I calculated minimum direct gap and ionisation energy for 10 sheets that contain selenium with LAK, using VASP. The results are collected in the table below. The geometries had been relaxed with rev-vdW-DF2 before I ran these calculations.

| crystal | form | minimum direct gap (eV) | ionisation energy (eV) |
|---|---|---|---|
| Ge4TeSe3 | 2 layers | 0.810 | 4.2 |
| GeSe | 3 layers | 1.343 | 4.6 |
| SnSe | 3 layers | 1.434 | 4.5 |
| ZrSe2 | 4 layers | 1.505 | 5.9 |
| Sn2SeS | single layer | 1.549 | 4.4 |
| Ge2SeS | 2 layers | 1.596 | 4.7 |
| PdSeO3 | 2 layers | 1.700 | 5.5 |
| WSe2 | single layer | 1.816 | 5.2 |
| CdPSe3 | 2 layers | 2.291 | 6.1 |
| B2SeC | 2 layers | 3.179 | 4.0 |

The highest ionisation energy in the table belongs to CdPSe3 (6.1 eV), the lowest to B2SeC (4.0 eV). No clear connection between the minimum direct gap and the ionisation energy shows up in these results.